Summary: elastic constant C11, density, elastic constant C33 and shear modulus of crystals that contain zirconium

Using the unnamed code with PBEsol, I calculated the elastic constant C11, density, elastic constant C33 and shear modulus of 9 crystals that contain zirconium, and these are the values.

| crystal | C11 (GPa) | density (g/cm³) | C33 (GPa) | shear modulus (GPa) |
|---|---|---|---|---|
| ZrCr2N3 (I4/mmm) | 445.6 | 6.6 | 569.7 | 155 |
| Zr5Al2C3 (R-3m) | 302.4 | 5.6 | 249.7 | 105 |
| Zr3CN (R-3) | 324.2 | 6.8 | 348.6 | 99 |
| ZrPdSi (P-62m) | 263.8 | 7.8 | 252.3 | 82 |
| ZrTe (NiAs type) | 145.5 | 7.8 | 210.1 | 66 |
| Zr2RuB (P6_3/mmc) | 185.1 | 7.7 | 286.3 | 45 |
| ZrTiSn2O6 (R3m) | 229.7 | 5.9 | 159.0 | 42 |
| SrZrO2 (R3m) | 174.2 | 4.7 | 99.4 | 35 |
| ZrTiGe (R3m) | 119.6 | 6.0 | 167.3 | 33 |

The shear modulus ranges from 33 GPa for ZrTiGe to 155 GPa for ZrCr2N3. As a tendency, I see a higher elastic constant C11 in the crystals whose shear modulus is higher. This does not hold for ZrTe and ZrTiSn2O6. With 66 GPa against 42 GPa, ZrTe has the higher shear modulus, yet its elastic constant C11 is lower: 145.5 GPa against 229.7 GPa.